Values of bulk modulus, mean nearest-neighbour distance and Young's modulus were calculated for 8 crystals that contain iron using MACE-MPA-0 in MACE 0.3.16 and are tabulated here.

| crystal | bulk modulus (GPa) | mean nearest-neighbour distance (Å) | Young's modulus (GPa) |
|---|---|---|---|
| FeCo2WP2 (Pmc2_1) | 214.6 | 2.2293 | 256.9 |
| FeCoNi2Pd2Pt2 (Pmmm) | 198.3 | 2.6543 | 221.9 |
| La4Mn2FeCoSn4 (I-42m) | 51.5 | 2.8862 | 56.3 |
| LiFe6SiGe3 (R3m) | 119.1 | 2.4347 | 130.8 |
| CrFe2CoNi8 (P4/mmm) | 203.8 | 2.5008 | 270.9 |
| Fe2Co3Pt3 (Fmmm) | 215.9 | 2.6450 | 258.2 |
| CdFeCo2 (P4/mmm) | 144.1 | 2.5290 | 177.1 |
| FeNi2Rh (P3m1) | 182.9 | 2.5453 | 196.7 |

As a rule, the Young's modulus rises as the bulk modulus rises, although individual crystals deviate. FeCo2WP2 is an exception to this: its bulk modulus is higher than that of CrFe2CoNi8 (214.6 GPa against 203.8 GPa), yet its Young's modulus is lower (256.9 GPa against 270.9 GPa). Of the crystals in the table, CrFe2CoNi8 has the highest Young's modulus, at 270.9 GPa, and La4Mn2FeCoSn4 has the lowest Young's modulus, at 56.3 GPa.